**Computed formation energy and maximum zone-centre phonon frequency without LO shift for crystals of space group Pmn2_1**

Calculations with PBE in VASP give the formation energy and maximum zone-centre phonon frequency without LO shift of 10 crystals of space group Pmn2_1, collected in the table.

| crystal | formation energy (eV/atom) | max. phonon at Γ, no LO shift (cm⁻¹) |
|---|---|---|
| YHO2 | -2.652 | 2935 |
| HfWO5 | -2.652 | 950 |
| MgZnO2 | -2.055 | 532 |
| ScNbSi2 | -0.738 | 415 |
| PdPtSi2 | -0.611 | 387 |
| AlNi2As | -0.415 | 338 |
| HgCdSe2 | -0.405 | 174 |
| Ga2PCl | -0.390 | 319 |
| FePCl | -0.360 | 492 |
| FeSbAs | -0.120 | 297 |

In most cases, the maximum zone-centre phonon frequency without LO shift is lower where the formation energy is higher. Compared with AlNi2As, FePCl has a higher formation energy, -0.360 eV/atom against -0.415 eV/atom, and nevertheless a higher maximum zone-centre phonon frequency without LO shift, 492 cm⁻¹ against 338 cm⁻¹.